The table lists the defect formation energy, gap between filled and empty levels and maximum shift of a host atom of 8 point defects in crystals that contain oxygen, calculated with r2SCAN+D4 in the unnamed code.

```
crystal	crystal structure	defect	defect formation energy (eV)	gap between filled and empty levels (eV)	max. shift of a host atom (Å)
K2O	antifluorite	Cu interstitial, cell of 49 atoms	2.962	1.301	1.431
Bi2SeO5	Aem2	O interstitial, cell of 33 atoms	-0.479	3.405	0.548
Na2SO4	Fddd	Na interstitial, cell of 43 atoms	3.405	0.000	0.452
LaAgO2	P6_3/mmc	O vacancy, cell of 31 atoms	4.574	1.808	0.349
Ag2O	Pn-3m	Ag vacancy, cell of 23 atoms	0.839	0.000	0.316
AlGaIn2O6	P-6m2	Li interstitial, cell of 31 atoms	0.873	0.000	0.147
ThSiO4	I4_1/amd	Th vacancy, cell of 35 atoms	20.393	0.289	0.118
AlGaO3	R3c	Ga-on-Al antisite, cell of 40 atoms	3.164	4.829	0.061
```

The maximum shift of a host atom and the gap between filled and empty levels show no clear relation in this table. Energies of the neutral defects here are computed for atoms taken from or given to the pure elements.